Ionisation energy and band gap for a set of films that contain aluminium

Please find below the ionisation energy and band gap of 16 films that contain aluminium, which I calculated with PBEsol in VASP 6.6.1.

| crystal | crystal structure | film | ionisation energy (eV) | band gap (eV) |
|---|---|---|---|---|
| ScAlN2(010) | Cm | 15.4 Å | 3.966 | 1.86 |
| Al2BAs2P(010) | – | 11 Å, P at the surface | 4.680 | 0.57 |
| InAlSb2(110) | I-42d | 9.0 Å | 4.759 | 0.74 |
| Al2InSb3(100) | Imm2 | 8.9 Å | 4.799 | 0.71 |
| AlIn2As3(100) | Imm2 | 8.4 Å | 5.087 | 1.11 |
| AlGa2As3(010) | Imm2 | 12.1 Å | 5.108 | 0.83 |
| AlGaB2N4(11-20) | P3m1 | 7.2 Å | 5.138 | 2.18 |
| AlIn3As2P2(010) | Cm | 8.3 Å | 5.196 | 1.18 |
| AlInSbAs(11-20) | R3m | 4.3 Å | 5.210 | 1.51 |
| Al2InSbAs2(100) | Imm2 | 4.2 Å | 5.279 | 1.43 |
| Al3Ga2As3P2(11-20) | R3m | 5.9 Å | 5.360 | 0.26 |
| AlIn5N6(10-10) | P31m | 10.4 Å | 5.407 | 0.62 |
| Al2In3P5(11-20) | R3m | 6.1 Å | 5.426 | 0.55 |
| AlInAsP(100) | Pmn2_1 | 6.1 Å | 5.428 | 0.62 |
| Al3As2P(010) | Cc | 11.9 Å | 5.440 | 0.94 |
| Al2Ga3AsP4(010) | Cm | 3.9 Å | 5.668 | 1.84 |

As far as this table shows, the band gap gives no clear indication of the ionisation energy. Although the band gap of ScAlN2(010) and that of Al2Ga3AsP4(010) are almost equal, at 1.86 eV and 1.84 eV, their ionisation energy differs clearly: 3.966 eV against 5.668 eV. In the table, Al2Ga3AsP4(010) has the highest ionisation energy and ScAlN2(010) the lowest ionisation energy, with values of 5.668 eV and 3.966 eV respectively.